Here we collect lattice parameter a, minimum direct gap and maximum zone-centre phonon frequency without LO shift of 7 crystals with the rock-salt structure, each value calculated with PBE+D3 using VASP.

```
crystal,a (Å),minimum direct gap (eV),"max. phonon at Γ, no LO shift (cm⁻¹)"
BaS,6.377,2.301,142.07
KF,5.383,6.061,175.75
NaF,4.635,6.295,244.80
NaCl,5.643,5.098,155.77
AlN,4.047,5.641,463.87
NaI,6.397,3.737,113.67
NaBr,5.947,4.191,125.53
```

The minimum direct gap spans from 2.301 eV for BaS to 6.295 eV for NaF. The table shows the minimum direct gap mostly running against the lattice parameter a: larger lattice parameter a, smaller minimum direct gap. KF and AlN do not fit the tendency. With the larger lattice parameter a (5.383 Å against 4.047 Å), KF still has the larger minimum direct gap (6.061 eV against 5.641 eV). Replacing one element by the next heavier member of its group lowers the minimum direct gap each time: NaF 6.295 eV, NaCl 5.098 eV, NaBr 4.191 eV, NaI 3.737 eV.